Results for crystals that contain aluminium: formation energy and Fermi velocity

The table below lists the formation energy and Fermi velocity of 11 crystals that contain aluminium, calculated with PBEsol in Quantum ESPRESSO.

| crystal | structure | formation energy (eV/atom) | mean Fermi velocity (×10⁵ m/s) |
|---|---|---|---|
| TaAl | CsCl type | 0.0943 | 4.359 |
| ZnAl | Cmmm | 0.0893 | 13.452 |
| AlCuIr | half-Heusler | 0.0550 | 4.958 |
| Al2Cu | P4/mmm | −0.0348 | 10.214 |
| AlNiCu2 | R3m | −0.0983 | 5.357 |
| AlIr2W | Heusler | −0.1061 | 2.658 |
| TaAl2 | P6/mmm | −0.1334 | 4.125 |
| Al2CoCu | P2/m | −0.1701 | 4.242 |
| VAlAsN | P3m1 | −0.3124 | 3.121 |
| AlAuSe2 | R3m | −0.3205 | 3.509 |
| ZrAl | Cmcm | −0.4775 | 3.754 |

At 13.452 ×10⁵ m/s, the Fermi velocity of ZnAl is the highest in the set. At the other end, AlIr2W has a Fermi velocity of 2.658 ×10⁵ m/s. As a rule, though not in every case, the formation energy is higher where the Fermi velocity is higher. Compare Al2Cu with TaAl: the former has the higher Fermi velocity, at 10.214 ×10⁵ m/s against 4.359 ×10⁵ m/s, but its formation energy of −0.0348 eV/atom is lower than the 0.0943 eV/atom of TaAl. A second departure from the trend is found for ZrAl and AlIr2W. Although the Fermi velocity of ZrAl is higher (3.754 ×10⁵ m/s compared with 2.658 ×10⁵ m/s), its formation energy is lower, at −0.4775 eV/atom against −0.1061 eV/atom for AlIr2W.